### Crystals that contain oxygen compared by mean nearest-neighbour distance and band gap

For 10 crystals that contain oxygen, we calculated the mean nearest-neighbour distance and band gap with r2SCANh in the unnamed code, and the results are listed in the table.

```
crystal,structure,mean nearest-neighbour distance (Å),band gap (eV)
Sc2O3,C2/m,2.028,5.304
MgWO4,P2/c,1.865,4.700
Nb6PbO16,Amm2,1.959,2.868
SrNb6O16,Amm2,1.958,3.006
Ga2O3,R-3c,1.919,4.586
InBi2BrO4,P4/mmm,2.380,2.592
Gd2O3,R-3c,2.276,5.104
BaNb6O16,Amm2,1.961,2.912
Gd3GaO6,R3,2.094,5.209
InSb2BrO4,P4/mmm,2.316,1.928
```

Of all the crystals listed, Sc2O3 has the largest band gap (5.304 eV) and InSb2BrO4 the smallest (1.928 eV). Knowing the mean nearest-neighbour distance of a crystal here tells you little about its band gap. The mean band gap is 2.929 eV for the 3 crystals that contain niobium and 4.203 eV for all the others.